**Calculated minimum optical phonon frequency and lattice parameter a of crystals of space group P-4m2 that contain nitrogen**

For 7 crystals of space group P-4m2 that contain nitrogen I computed the minimum optical phonon frequency and lattice parameter a with PET-MAD-S 1.6+D3(BJ) in UPET. The table gives the results. The mean atomic mass requires no calculation beyond the formula itself.

<table>
<tr><th>crystal</th><th>min. optical phonon at Γ (cm⁻¹)</th><th>mean atomic mass (u)</th><th>a (Å)</th></tr>
<tr><td>AlBN2</td><td>448.3</td><td>16.5</td><td>2.79</td></tr>
<tr><td>GaBN2</td><td>345.7</td><td>27.1</td><td>2.81</td></tr>
<tr><td>ScAlN2</td><td>285.2</td><td>25.0</td><td>3.25</td></tr>
<tr><td>B2PN</td><td>278.8</td><td>16.7</td><td>2.88</td></tr>
<tr><td>GaAlN2</td><td>263.9</td><td>31.2</td><td>3.13</td></tr>
<tr><td>Ba2Hf2N3F3</td><td>79.5</td><td>73.1</td><td>4.21</td></tr>
<tr><td>Ba2Zr2N3F3</td><td>15.5</td><td>55.6</td><td>4.24</td></tr>
</table>

At the top of the range in minimum optical phonon frequency is AlBN2 with 448.3 cm⁻¹, at the bottom Ba2Zr2N3F3 with 15.5 cm⁻¹. Broadly, the lattice parameter a falls as the minimum optical phonon frequency rises across the table, though not in every case. ScAlN2 and B2PN go against this. ScAlN2 has the higher minimum optical phonon frequency of the two (285.2 cm⁻¹ against 278.8 cm⁻¹), but its lattice parameter a of 3.25 Å is larger than the 2.88 Å of B2PN. The 3 crystals that contain boron have a mean minimum optical phonon frequency of 357.6 cm⁻¹, the others one of 161.0 cm⁻¹.